Band gap and effective electron mass for a set of crystals that contain nitrogen

For 10 crystals that contain nitrogen, the band gap and effective electron mass below were computed with PBE+D3 using SIESTA 5.4.2. All structures had been relaxed with PBEsol first. The column of mean atomic mass is taken from the formula alone.

| crystal | band gap (eV) | mean atomic mass (u) | electron mass (mₑ) |
|---|---|---|---|
| Si3N4 (P6_3/m) | 4.16 | 20.04 | 0.5 |
| Sn3N4 (P31c) | 0.37 | 58.88 | 0.1 |
| MgSiN2 (Pna2_1) | 4.21 | 20.10 | 0.3 |
| Mg2SiGeN4 (P2_1) | 3.52 | 25.67 | 0.3 |
| Mg2SiSnN4 (I-4) | 2.29 | 31.43 | 0.3 |
| Ge2SiN4 (P2_1/m) | 2.82 | 32.77 | 0.4 |
| AlGaInN3 (P2_1) | 1.86 | 42.26 | 0.2 |
| Al5C3N (P6_3/mmc) | 1.41 | 20.55 | 0.3 |
| Si2GeSn3N8 (Pm) | 1.32 | 42.64 | 0.2 |
| Ga4InN5 (R-3m) | 0.48 | 46.37 | 0.2 |

The largest band gap belongs to MgSiN2 (4.21 eV), the smallest to Sn3N4 (0.37 eV). Where the mean atomic mass is higher, the band gap tends to be smaller. The trend fails for Ge2SiN4 against Al5C3N. With the higher mean atomic mass (32.77 u against 20.55 u), Ge2SiN4 has the larger band gap (2.82 eV against 1.41 eV). The 6 crystals that contain silicon have a mean band gap of 3.05 eV, the others one of 1.03 eV.